# Calculated volume per atom, density and band gap of crystals that contain zinc

The table below gives the volume per atom, density and band gap for 9 crystals that contain zinc, all of them calculated with r2SCAN in VASP.

| crystal | structure | volume per atom (Å³) | density (g/cm³) | band gap (eV) |
|---|---|---|---|---|
| SrZnO2 | R-3m | 18.89 | 4.1 | 2.73 |
| Zn2InCuSe4 | I-42m | 23.66 | 5.5 | 0.71 |
| MgZn7O8 | Cm | 11.87 | 5.3 | 1.53 |
| Zn2Ag4Si2S7O | P1 | 20.10 | 4.4 | 2.07 |
| CdZnS2 | P6_3mc | 22.39 | 4.5 | 1.85 |
| Zn4CdSe4S | Imm2 | 23.19 | 5.2 | 1.75 |
| ZnCuAgSnTe4 | I-4 | 30.35 | 5.9 | 0.00 |
| ZnIn2SnP4 | Amm2 | 24.16 | 4.6 | 0.25 |
| ZnSnO3 | R32 | 11.43 | 6.7 | 1.83 |

- I find the largest volume per atom for ZnCuAgSnTe4 (30.35 Å³) and the smallest volume per atom for ZnSnO3 (11.43 Å³).
- Crystals with a larger band gap tend to have a smaller volume per atom, although the trend is not strict.
- I find a departure from this tendency in CdZnS2 and MgZn7O8. The band gap is 1.85 eV for CdZnS2 and 1.53 eV for MgZn7O8, so it is larger for CdZnS2, yet the volume per atom of CdZnS2, 22.39 Å³, is larger than the 11.87 Å³ of MgZn7O8.
- The mean volume per atom is 15.57 Å³ among the 4 crystals that contain oxygen and 24.75 Å³ among those that do not.
- The crystals CdZnS2 and ZnSnO3 have nearly the same band gap, 1.85 eV and 1.83 eV, yet their volumes per atom differ clearly, 22.39 Å³ against 11.43 Å³.